The table below lists the band gap, effective electron mass and effective hole mass of 10 crystals that contain lead, all calculated at the PW91 level with FLEUR. The calculations start from structures that had been relaxed with PBE.

\begin{tabular}{lrrrr}
\hline
crystal & structure & band gap (eV) & electron mass (mₑ) & hole mass (mₑ) \\
\hline
CdPbSeS & P3m1 & 0.92 & 0.231 & 0.7 \\
CaPbS2 & P4/mmm & 0.77 & 0.160 & 0.1 \\
CsPbI3 & cubic perovskite & 1.49 & 0.180 & 0.2 \\
MgPbTeSe & R3m & 0.57 & 0.228 & 0.3 \\
CsPbF3 & cubic perovskite & 2.97 & 0.449 & 0.4 \\
ZnPbTeSe & R3m & 0.33 & 0.220 & 0.6 \\
Cs2SnPbCl6 & P4/mmm & 1.46 & 0.251 & 0.2 \\
CdPbF4 & P4/mmm & 2.95 & 0.501 & 2.4 \\
CsPbCl3 & cubic perovskite & 2.20 & 0.287 & 0.2 \\
CsPbBr3 & cubic perovskite & 1.78 & 0.227 & 0.2 \\
\hline
\end{tabular}

- In most cases, the crystal with the larger band gap of a given pair is also the one with the larger effective electron mass.
- Compare CsPbI3 with MgPbTeSe. With 1.49 eV against 0.57 eV, CsPbI3 has a larger band gap, yet its effective electron mass of 0.180 mₑ is smaller than the 0.228 mₑ of MgPbTeSe.
- For the other crystals the mean band gap is 1.95 eV, while for the 3 that contain selenium it is 0.61 eV.